**Table of volume per atom, minimum optical phonon frequency, Debye temperature and shear modulus for crystals of space group C2/c**

The table below lists the volume per atom, minimum optical phonon frequency, Debye temperature and shear modulus of 9 crystals of space group C2/c, which I calculated with SevenNet-0 in SevenNet.

<table>
<tr><th>crystal</th><th>volume per atom (Å³)</th><th>min. optical phonon at Γ (cm⁻¹)</th><th>elastic Debye temperature (K)</th><th>shear modulus (GPa)</th></tr>
<tr><td>Co4B3</td><td>8.29</td><td>104.91</td><td>600</td><td>101.30</td></tr>
<tr><td>Fe4B3</td><td>8.64</td><td>77.62</td><td>594</td><td>93.30</td></tr>
<tr><td>Pd4B3</td><td>11.48</td><td>42.52</td><td>289</td><td>35.37</td></tr>
<tr><td>ZnCdSi2O6</td><td>11.83</td><td>61.37</td><td>428</td><td>39.96</td></tr>
<tr><td>MgTiO3</td><td>11.90</td><td>118.86</td><td>557</td><td>49.06</td></tr>
<tr><td>SrZnSi2O6</td><td>12.13</td><td>65.60</td><td>503</td><td>50.80</td></tr>
<tr><td>CuSi2SnO6</td><td>13.24</td><td>41.29</td><td>412</td><td>36.10</td></tr>
<tr><td>Ca2TeO5</td><td>13.27</td><td>75.43</td><td>461</td><td>48.97</td></tr>
<tr><td>CdSi2SnO6</td><td>13.30</td><td>56.88</td><td>390</td><td>36.95</td></tr>
</table>

Co4B3 has the highest Debye temperature in the table, at 600 K, while the lowest Debye temperature, 289 K, belongs to Pd4B3. In general, the Debye temperature is higher where the shear modulus is higher, though not in every case. For SrZnSi2O6 and MgTiO3, the trend is reversed: SrZnSi2O6 has the higher shear modulus of the two (50.80 GPa and 49.06 GPa), but the Debye temperature of SrZnSi2O6 (503 K) is lower than that of MgTiO3 (557 K).